Using CP2K 2026.2 and PBE, we determined the band gap, volume per atom and density of states near the Fermi level of 8 crystals of space group P2 that contain silicon. The table summarizes these results. Values of the mean atomic mass were taken from the formula of each crystal rather than from the calculations.

```
crystal    band gap (eV)  mean atomic mass (u)  volume per atom (Å³)  DOS within 0.2 eV of the Fermi level (states/eV per atom)
ZrTiMoSi6            0.0                    45                  14.8                                                        0.3
ZrVMoSi6             0.0                    45                  14.3                                                        0.4
ZrTaVSi6             0.0                    55                  14.7                                                        0.3
TaVMoSi6             0.0                    55                  13.7                                                        0.4
ZrTaNbSi6            0.0                    59                  15.3                                                        0.2
ZrHfMoSi6            0.0                    59                  15.4                                                        0.2
ZrTaMoSi6            0.0                    60                  14.9                                                        0.3
ZrTaWSi6             0.0                    69                  14.9                                                        0.3
```

Of the crystals listed, ZrHfMoSi6 had the largest volume per atom (15.4 Å³) and TaVMoSi6 the smallest (13.7 Å³). A higher density of states near the Fermi level was, as a rule, accompanied by a smaller volume per atom. A mean volume per atom of 14.2 Å³ was found for the 3 crystals that contain vanadium, and one of 15.1 Å³ for the rest.